Table of formation energy, effective electron mass and band gap for crystals that contain fluorine

Using SIESTA with PBE, we calculated the formation energy, effective electron mass and band gap for 6 crystals that contain fluorine. The table shows what came out.

| crystal | formation energy (eV/atom) | electron mass (mₑ) | band gap (eV) |
|---|---|---|---|
| Ca4BrClF6 (Pm) | -3.6345 | 0.6 | 5.02 |
| KAlAgF5 (Pmmm) | -2.8232 | 0.7 | 3.23 |
| Li4AsF (R-3m) | -1.3050 | 0.3 | 1.28 |
| Na5Br4F (I4/mmm) | -1.8273 | 0.4 | 3.50 |
| BaSrF4 (Imma) | -4.1096 | 0.5 | 6.38 |
| RbTlF4 (P4/mbm) | -2.3207 | 0.5 | 2.07 |

On the whole, the band gap goes down as the formation energy goes up: where the formation energy is higher, the band gap tends to be smaller. The tendency does not hold everywhere. Compare Na5Br4F and KAlAgF5: the formation energy is -1.8273 eV/atom for Na5Br4F and -2.8232 eV/atom for KAlAgF5, while the band gap is 3.50 eV for Na5Br4F and 3.23 eV for KAlAgF5, so the band gap of Na5Br4F is larger. The formation energy spans from -4.1096 eV/atom for BaSrF4 to -1.3050 eV/atom for Li4AsF.